Comparing density and mean nearest-neighbour distance among crystals of three elements

The following table gives calculated values for the density and mean nearest-neighbour distance of 12 crystals of three elements. The calculations were carried out in the unnamed code with HSE06. The column of mean atomic masses requires no calculation of this kind, since it is determined by the formula alone.

```json
[
  {"crystal": "Y3Mg2In", "structure": "P-3m1", "density (g/cm³)": 4.408, "mean atomic mass (u)": 72, "mean nearest-neighbour distance (Å)": 3.2094},
  {"crystal": "CdPb5S6", "structure": "C2/m", "density (g/cm³)": 7.247, "mean atomic mass (u)": 112, "mean nearest-neighbour distance (Å)": 2.8282},
  {"crystal": "Ca4Bi2O", "structure": "I4/mmm", "density (g/cm³)": 5.310, "mean atomic mass (u)": 85, "mean nearest-neighbour distance (Å)": 2.7158},
  {"crystal": "TlCuTe2", "structure": "I-42d", "density (g/cm³)": 6.900, "mean atomic mass (u)": 131, "mean nearest-neighbour distance (Å)": 2.6728},
  {"crystal": "Ti3Ru2W", "structure": "P4/mmm", "density (g/cm³)": 9.916, "mean atomic mass (u)": 88, "mean nearest-neighbour distance (Å)": 2.6642},
  {"crystal": "Ni2CuSn", "structure": "Pmmm", "density (g/cm³)": 9.523, "mean atomic mass (u)": 75, "mean nearest-neighbour distance (Å)": 2.6072},
  {"crystal": "SiGe2Sn", "structure": "P-4m2", "density (g/cm³)": 4.888, "mean atomic mass (u)": 73, "mean nearest-neighbour distance (Å)": 2.4878},
  {"crystal": "GeSeS", "structure": "P4/mbm", "density (g/cm³)": 4.906, "mean atomic mass (u)": 61, "mean nearest-neighbour distance (Å)": 2.4433},
  {"crystal": "GaCuS2", "structure": "R-3m", "density (g/cm³)": 4.215, "mean atomic mass (u)": 49, "mean nearest-neighbour distance (Å)": 2.2243},
  {"crystal": "TaVC2", "structure": "R-3m", "density (g/cm³)": 10.730, "mean atomic mass (u)": 64, "mean nearest-neighbour distance (Å)": 2.1288},
  {"crystal": "RePbF6", "structure": "R-3m", "density (g/cm³)": 7.401, "mean atomic mass (u)": 63, "mean nearest-neighbour distance (Å)": 2.0494},
  {"crystal": "MnPdO2", "structure": "R-3m", "density (g/cm³)": 6.857, "mean atomic mass (u)": 48, "mean nearest-neighbour distance (Å)": 1.9954}
]
```

Of the crystals in the table, Y3Mg2In has the largest mean nearest-neighbour distance, 3.2094 Å, and MnPdO2 has the smallest, 1.9954 Å. The table suggests a connection between mean nearest-neighbour distance and mean atomic mass. Crystals with a larger mean nearest-neighbour distance usually show a higher mean atomic mass as well. The tendency does not hold for every pair. Compare Y3Mg2In and Ti3Ru2W: Y3Mg2In has the larger mean nearest-neighbour distance (3.2094 Å against 2.6642 Å), while its mean atomic mass is lower (72 u against 88 u). One more exception can be observed. Here GeSeS shows a larger mean nearest-neighbour distance than TaVC2, with 2.4433 Å against 2.1288 Å, while the mean atomic mass of GeSeS (61 u) is lower than that of TaVC2 (64 u). Although TlCuTe2 and Ti3Ru2W have almost equal mean nearest-neighbour distance, 2.6728 Å and 2.6642 Å, their values of mean atomic mass are clearly different, 131 u and 88 u.